### Table of volume per atom and density for crystals of space group P4/mmm

The table below lists the volume per atom and density of 15 crystals of space group P4/mmm, calculated with PET-OMAD-S in UPET 0.3.1.

| crystal | volume per atom (Å³) | density (g/cm³) |
|---|---|---|
| Ta3Pt5W2 | 15.48 | 20.2 |
| TlCu4Se3 | 18.55 | 7.8 |
| BaSrTe2 | 39.21 | 5.1 |
| ZrZn4Sb2As2 | 21.74 | 6.3 |
| Cs2CuSbF6 | 18.67 | 5.0 |
| TeSe | 26.25 | 6.5 |
| RbPbI2Br | 45.65 | 4.6 |
| InBi | 28.41 | 9.5 |
| RbAgBr2 | 30.83 | 4.8 |
| TaNbN2 | 10.48 | 12.0 |
| Ti2CdPb | 18.82 | 9.2 |
| CsLaGe2O6 | 11.97 | 7.1 |
| Hf2NiRu | 16.11 | 13.3 |
| TiRh2W | 14.37 | 12.6 |
| TiGa5Co | 14.77 | 7.3 |

Of the crystals listed, Ta3Pt5W2 has the highest density (20.2 g/cm³) and RbPbI2Br the lowest (4.6 g/cm³). On the whole, the volume per atom tends to fall as the density rises. Compare InBi with Cs2CuSbF6: the former has the higher density, at 9.5 g/cm³ against 5.0 g/cm³, but its volume per atom of 28.41 Å³ is larger than the 18.67 Å³ of Cs2CuSbF6. Since the atoms of InBi are heavier on average (162 u against 57 u for Cs2CuSbF6), InBi ends up denser than Cs2CuSbF6, even with the larger volume per atom. For BaSrTe2, the density is 5.1 g/cm³ and the volume per atom 39.21 Å³. For Cs2CuSbF6, the figures are 5.0 g/cm³ and 18.67 Å³, so a similar density comes with a clearly different volume per atom.